Computed transverse speed of sound and mean nearest-neighbour distance for crystals that contain platinum

The transverse speed of sound and mean nearest-neighbour distance of the 15 crystals that contain platinum in the following table are calculated values, obtained with SevenNet-0 as implemented in SevenNet 0.13.0.

| crystal | transverse speed of sound (km/s) | mean nearest-neighbour distance (Å) |
|---|---|---|
| HfPtBi (I4mm) | 1.26 | 2.897 |
| Ni2Pt12Ru (I4/m) | 1.58 | 2.711 |
| PdPt3Si4 (P2_1/m) | 1.61 | 2.446 |
| PtIrSi2 (Pmn2_1) | 1.66 | 2.412 |
| CoPt3Si3Ge (Pm) | 1.70 | 2.394 |
| FeNiPt (P3m1) | 1.74 | 2.515 |
| Al2CuPt (Cm) | 1.75 | 2.537 |
| Pd3Pt (Cu3Au type) | 1.83 | 2.798 |
| Fe7CoPt8 (Cmmm) | 1.99 | 2.648 |
| NiCu3Pt2 (Cm) | 2.02 | 2.543 |
| Ni2PtRu3 (Pmma) | 2.06 | 2.572 |
| NiPtIrRu (Pmmm) | 2.09 | 2.664 |
| MnCoNiPt (Pmm2) | 2.24 | 2.431 |
| Zr3PtSi4 (Pm) | 2.28 | 2.571 |
| CoNi2Pt (Pmm2) | 2.35 | 2.525 |

No evident connection between the transverse speed of sound and the mean nearest-neighbour distance emerges from these data. The mean nearest-neighbour distance is largest for HfPtBi, at 2.897 Å, and smallest for CoPt3Si3Ge, at 2.394 Å.